# Results for crystals of two elements: minimum optical phonon frequency, maximum zone-centre phonon frequency without LO shift and Fermi velocity

The following table summarises the minimum optical phonon frequency, maximum zone-centre phonon frequency without LO shift and Fermi velocity obtained so far for 13 crystals of two elements. Every value comes from a calculation with HSE06, run in the unnamed plane-wave code.

```
crystal,min. optical phonon at Γ (cm⁻¹),"max. phonon at Γ, no LO shift (cm⁻¹)",mean Fermi velocity (×10⁵ m/s)
VB (Cmcm),268.18,790,4.8
NbC (WC type),484.76,516,4.3
MoP (WC type),421.42,423,7.9
PtSi2 (fluorite),262.23,313,8.7
Cu2Ru (CdI2 type),100.29,223,6.3
Pt3Re (I4/mmm),115.07,196,6.8
BaGa2 (P6/mmm),77.96,187,4.0
Ta3In (P4/mmm),113.40,187,4.8
Pt2Mo (I4/mmm),48.31,177,3.2
In2Cu (P4/mmm),64.19,173,13.0
Cd2Pt (antifluorite),119.43,131,12.7
Ba3Ni (Cmmm),40.90,114,3.2
PtPb2 (fluorite),94.31,102,10.7
```

There is a general tendency for the minimum optical phonon frequency to be higher where the maximum zone-centre phonon frequency without LO shift is higher, even if not every crystal follows it. Against this trend, BaGa2 combines a higher maximum zone-centre phonon frequency without LO shift than Cd2Pt (187 cm⁻¹ versus 131 cm⁻¹) with a minimum optical phonon frequency that is lower (77.96 cm⁻¹ versus 119.43 cm⁻¹). The minimum optical phonon frequency ranges from 40.90 cm⁻¹ for Ba3Ni up to 484.76 cm⁻¹ for NbC.